### Elastic constant C11, elastic constant C33, elastic constant C12 and mean nearest-neighbour distance of crystals of space group P3m1 that contain carbon

Below are elastic constant C11, elastic constant C33, elastic constant C12 and mean nearest-neighbour distance of 19 crystals of space group P3m1 that contain carbon. The values come from MACE-MPA-0 calculations run in MACE 0.3.16.

\begin{tabular}{lrrrr}
\hline
crystal & C11 (GPa) & C33 (GPa) & C12 (GPa) & mean nearest-neighbour distance (Å) \\
\hline
NbSi4C5 & 356.01 & 349.71 & 107 & 1.925 \\
Si7GeSnC7 & 305.64 & 263.28 & 92 & 1.947 \\
Si3Sn2C3 & 146.88 & 182.96 & 67 & 1.977 \\
TiVCN & 514.70 & 492.85 & 160 & 2.076 \\
NbVC & 375.21 & 362.69 & 154 & 2.094 \\
TiMoC & 456.60 & 455.83 & 189 & 2.116 \\
TiTa2VC2 & 405.71 & 392.65 & 129 & 2.133 \\
Ta4GeSnC4 & 171.88 & 185.87 & 134 & 2.138 \\
HfVC & 277.37 & 296.52 & 76 & 2.140 \\
TaVMoC3 & 541.89 & 544.24 & 220 & 2.141 \\
ZrSi3Ge2C2 & 191.39 & 231.55 & 80 & 2.148 \\
SrZrCO & 127.45 & 154.56 & 72 & 2.185 \\
TiTaNbC3 & 575.26 & 552.89 & 173 & 2.205 \\
Ta2Nb3CN4 & 599.21 & 694.49 & 263 & 2.226 \\
HfMo2SiC2 & 329.58 & 257.20 & 145 & 2.239 \\
Zr2Hf2CN3 & 466.36 & 507.20 & 162 & 2.286 \\
ZrHf2C2N & 524.86 & 492.01 & 152 & 2.292 \\
ZrHfCN & 466.58 & 488.81 & 167 & 2.305 \\
EuZn2SeC & 119.92 & 125.41 & 49 & 2.313 \\
\hline
\end{tabular}

Elastic constant C11 ranges from 119.92 GPa for EuZn2SeC to 599.21 GPa for Ta2Nb3CN4. The table shows a tendency for elastic constant C11 to follow elastic constant C33. Crystals with a higher elastic constant C33 mostly have a higher elastic constant C11. The tendency does not hold for HfVC and HfMo2SiC2. Despite a higher elastic constant C33 (296.52 GPa against 257.20 GPa), HfVC has a lower elastic constant C11, 277.37 GPa against 329.58 GPa. Comparing Zr2Hf2CN3 with ZrHf2C2N gives a further exception. With 507.20 GPa, the elastic constant C33 of Zr2Hf2CN3 is higher than the 492.01 GPa of ZrHf2C2N, but the elastic constant C11 of Zr2Hf2CN3 is lower: 466.36 GPa versus 524.86 GPa. Mean elastic constant C11: 514.34 GPa for the 5 crystals that contain nitrogen, 312.91 GPa for the rest.